## Mean nearest-neighbour distance and surface energy of films that contain cobalt

The table lists 18 films that contain cobalt. For each one it gives the mean nearest-neighbour distance and surface energy. All values were calculated with r2SCAN in the unnamed code.

| crystal | crystal structure | film | mean nearest-neighbour distance (Å) | surface energy (J/m²) |
|---|---|---|---|---|
| CoMo2S4(001) | C2/m | 10.8 Å | 2.27 | 2.09 |
| AlCo(001) | P2_13 | 9.2 Å | 2.36 | 2.41 |
| Al2Co(001) | I4/mmm | 16.6 Å | 2.47 | 1.82 |
| Ti2CoNi2Si4(11-20) | P3m1 | 5.8 Å | 2.29 | 2.16 |
| Co2PdSi6(10-10) | P-3m1 | 13.1 Å | 2.28 | 1.76 |
| CoSn2(101) | I4/mcm | 4.1 Å | 2.60 | 0.83 |
| HfCoNiSi2(010) | C2/m | 7.4 Å | 2.31 | 2.59 |
| CoS(10-10) | NiAs type | 5.7 Å | 2.24 | 0.62 |
| CoAuSi2(100) | Pmn2_1 | 5.2 Å | 2.26 | 1.41 |
| CeCo2Si2(100) | I4/mmm | 7.8 Å | 2.35 | 1.92 |
| CoCuGe2(100) | Pmn2_1 | 5.2 Å | 2.30 | 1.40 |
| Al3CoRhRu(010) | Amm2 | 4.1 Å | 2.49 | 2.53 |
| CoB(100) | Pnma | 10.2 Å | 1.92 | 3.33 |
| VCoB2(100) | I-4m2 | 5.9 Å | 1.93 | 3.92 |
| TiCo2Hg(110) | Heusler | 4.3 Å | 2.29 | 1.64 |
| Al3CoRu2(100) | Cmmm | 4.1 Å | 2.49 | 2.58 |
| CoNiSiGe(010) | Pmn2_1 | 15.8 Å | 2.29 | 2.32 |
| V2CoRuGe2(100) | Pmn2_1 | 5.7 Å | 2.35 | 1.97 |

The surface energy does not tell you much about the mean nearest-neighbour distance here. We see no clear trend. The surface energy spans from 0.62 J/m² for CoS(10-10) to 3.92 J/m² for VCoB2(100).